# Sheets that contain selenium and their work function and density of states near the Fermi level

We look at the work function and density of states near the Fermi level of 12 sheets that contain selenium. The numbers are calculated, not measured. The method is r2SCAN, and the program is GPAW. The atomic positions and cells had already been relaxed with PBE+D3(BJ).

```
crystal                       form  work function (eV)  DOS within 0.2 eV of the Fermi level (states/eV per atom)
HfTeSe                    4 layers                4.85                                                      0.137
ZrHfTe2Se2                2 layers                5.03                                                      0.147
ScNbSe4                   2 layers                5.85                                                      0.147
HfSnSe4                   2 layers                6.05                                                      0.161
TiSnSe4               single layer                5.82                                                      0.183
TiSeS       turned 180°, Se over S                5.62                                                      0.186
TiSe2                     2 layers                5.48                                                      0.226
TaSnSe4                   2 layers                5.42                                                      0.384
TaWSe4                    2 layers                5.48                                                      0.484
NbWSe4                single layer                5.47                                                      0.522
TaMoSe4                   2 layers                5.61                                                      0.546
NbSe2         parallel, Se over Se                5.70                                                      0.864
```

There is no clear tendency linking the work function to the density of states near the Fermi level here. Split the table into two groups. The 3 crystals that contain tin average 5.76 eV in work function. The rest average 5.45 eV.